The calculations used r2SCAN in the unnamed plane-wave code and cover 8 point defects in crystals that contain germanium. For each, the table gives the maximum gap near the Fermi level and defect formation energy.

```json
[
  {"crystal": "Ge2SnN4", "crystal structure": "P2_1/m", "defect": "Sn vacancy, cell of 27 atoms", "max. gap near the Fermi level (eV)": 0.51, "defect formation energy (eV)": 7.7},
  {"crystal": "Si3GeSn2N8", "crystal structure": "Pm", "defect": "Sn interstitial, cell of 29 atoms", "max. gap near the Fermi level (eV)": 1.18, "defect formation energy (eV)": 3.7},
  {"crystal": "Si5GeN8", "crystal structure": "I-4", "defect": "Ge-on-Si antisite (site 1 of 2), cell of 56 atoms", "max. gap near the Fermi level (eV)": 4.28, "defect formation energy (eV)": 2.6},
  {"crystal": "Ca3GeO", "crystal structure": "Imma", "defect": "Ca vacancy (11-fold site), cell of 29 atoms", "max. gap near the Fermi level (eV)": 0.32, "defect formation energy (eV)": 2.3},
  {"crystal": "GeS", "crystal structure": "–", "defect": "Ge vacancy, sheet, cell of 31 atoms", "max. gap near the Fermi level (eV)": 1.95, "defect formation energy (eV)": 1.4},
  {"crystal": "Si2GeO6", "crystal structure": "C2", "defect": "Li interstitial, cell of 37 atoms", "max. gap near the Fermi level (eV)": 3.79, "defect formation energy (eV)": 0.3},
  {"crystal": "GeSnO4", "crystal structure": "Cmmm", "defect": "Sn-on-Ge antisite, cell of 24 atoms", "max. gap near the Fermi level (eV)": 2.19, "defect formation energy (eV)": -0.1},
  {"crystal": "Ge4Te3S", "crystal structure": "Cm", "defect": "F interstitial, cell of 33 atoms", "max. gap near the Fermi level (eV)": 0.43, "defect formation energy (eV)": -2.4}
]
```

The largest maximum gap near the Fermi level in the table belongs to the Ge-on-Si antisite in Si5GeN8, at 4.28 eV, and the smallest maximum gap near the Fermi level to the Ca vacancy in Ca3GeO, at 0.32 eV. We find no clear link between the defect formation energy and the maximum gap near the Fermi level in this set. The mean maximum gap near the Fermi level is 3.08 eV among the 3 crystals that contain silicon and 1.08 eV among the others. All defects are neutral. Their energies refer to atoms exchanged with the pure elements.